Films with (001) faces that contain sulfur compared by surface energy, density of states near the Fermi level and work function

We calculate the surface energy, density of states near the Fermi level and work function of 8 films with (001) faces that contain sulfur. We use PBE and run the calculations in Quantum ESPRESSO. The table below shows the results.

```json
[
  {"crystal": "NiS2(001)", "crystal structure": "Pnma", "film": "11.1 Å", "surface energy (J/m²)": 0.3, "DOS within 0.2 eV of the Fermi level (states/eV per atom)": 0.68, "work function (eV)": 5.141},
  {"crystal": "CuS2(001)", "crystal structure": "Pa-3", "film": "8.7 Å", "surface energy (J/m²)": 0.2, "DOS within 0.2 eV of the Fermi level (states/eV per atom)": 0.61, "work function (eV)": 5.174},
  {"crystal": "MnS2(001)", "crystal structure": "Pa-3", "film": "8.3 Å", "surface energy (J/m²)": 0.7, "DOS within 0.2 eV of the Fermi level (states/eV per atom)": 0.55, "work function (eV)": 4.820},
  {"crystal": "PdSbS(001)", "crystal structure": "P2_13", "film": "6.3 Å", "surface energy (J/m²)": 0.5, "DOS within 0.2 eV of the Fermi level (states/eV per atom)": 0.51, "work function (eV)": 4.784},
  {"crystal": "Ni2AsPS2(001)", "crystal structure": "P2_1", "film": "11.3 Å", "surface energy (J/m²)": 0.4, "DOS within 0.2 eV of the Fermi level (states/eV per atom)": 0.49, "work function (eV)": 4.922},
  {"crystal": "Cr3S4(001)", "crystal structure": "C2/m", "film": "10.8 Å", "surface energy (J/m²)": 1.2, "DOS within 0.2 eV of the Fermi level (states/eV per atom)": 0.47, "work function (eV)": 5.202},
  {"crystal": "YS(001)", "crystal structure": "rock salt", "film": "8.3 Å", "surface energy (J/m²)": 0.5, "DOS within 0.2 eV of the Fermi level (states/eV per atom)": 0.34, "work function (eV)": 2.398},
  {"crystal": "SnTeS(001)", "crystal structure": "F-43m", "film": "11.3 Å", "surface energy (J/m²)": 0.2, "DOS within 0.2 eV of the Fermi level (states/eV per atom)": 0.25, "work function (eV)": 5.160}
]
```

We find no clear link between the work function and the surface energy in these crystals. A similar work function does not mean a similar surface energy. CuS2(001) has 5.174 eV and Cr3S4(001) has 5.202 eV, but the surface energy is 0.2 J/m² for CuS2(001) and 1.2 J/m² for Cr3S4(001).